The table below lists the mean nearest-neighbour distance, formation energy and maximum zone-centre phonon frequency without LO shift of 6 crystals that contain gold, calculated at the PBE level with GPAW.

| crystal | mean nearest-neighbour distance (Å) | formation energy (eV/atom) | max. phonon at Γ, no LO shift (cm⁻¹) |
|---|---|---|---|
| Rb2InAuBr6 (Fm-3m) | 2.994 | −1.115 | 150.90 |
| Na2Au3 (Immm) | 2.857 | −0.335 | 185.19 |
| LuAlAu (half-Heusler) | 2.824 | −0.590 | 194.30 |
| InAuSb2 (P3m1) | 2.742 | 0.049 | 158.72 |
| CuAuBr2 (P3m1) | 2.483 | −0.124 | 178.08 |
| CuAuCl2 (P3m1) | 2.318 | −0.169 | 283.44 |

Among the crystals in the table, InAuSb2 has the highest formation energy (0.049 eV/atom), whereas Rb2InAuBr6 has the lowest (−1.115 eV/atom). A lower formation energy is mostly found in crystals whose mean nearest-neighbour distance is larger. This trend does not hold for every pair, however. Of InAuSb2 and CuAuCl2, InAuSb2 has the larger mean nearest-neighbour distance (2.742 Å against 2.318 Å), yet its formation energy (0.049 eV/atom) is higher than that of CuAuCl2 (−0.169 eV/atom).